All 11 crystals that contain germanium in the table were run through SevenNet 0.13.0 with SevenNet-l3i5 to obtain their elastic constant C13 and minimum optical phonon frequency.

\begin{tabular}{lrrr}
\hline
crystal & structure & C13 (GPa) & min. optical phonon at Γ (cm⁻¹) \\
\hline
PdIrGe & P4/nmm & 125 & 54 \\
MgCuGeSnO6 & R3 & 82 & 126 \\
Pd8SiGe3 & P-6m2 & 120 & 39 \\
CsRbGeF6 & P3m1 & 6 & 55 \\
Mn2CoIrGe2 & P-6m2 & 66 & -95 \\
CoIrSi2Ge2 & R-3m & 133 & 78 \\
Mg2ZnGeO4 & P4mm & 9 & 62 \\
Zr6NiGe2 & P-62m & 103 & 94 \\
Sr2CrGeO6 & P-3m1 & 27 & -76 \\
SiGePbC & R3m & 34 & 27 \\
Pd2IrRuGe2 & P-6m2 & 173 & 38 \\
\hline
\end{tabular}

Looking down the elastic constant C13 column, the values run from 6 GPa for CsRbGeF6 to 173 GPa for Pd2IrRuGe2. Knowing the minimum optical phonon frequency of a crystal here says little about its elastic constant C13. A pair worth recording: PdIrGe and CsRbGeF6, nearly matched in minimum optical phonon frequency (54 cm⁻¹, 55 cm⁻¹) but clearly apart in elastic constant C13 (125 GPa, 6 GPa). Averaged over the 3 crystals that contain palladium, the elastic constant C13 is 139 GPa. The remaining crystals average 58 GPa.

Imaginary frequencies are written as negative numbers in the phonon table. Any one of them shows that the structure is unstable in this form.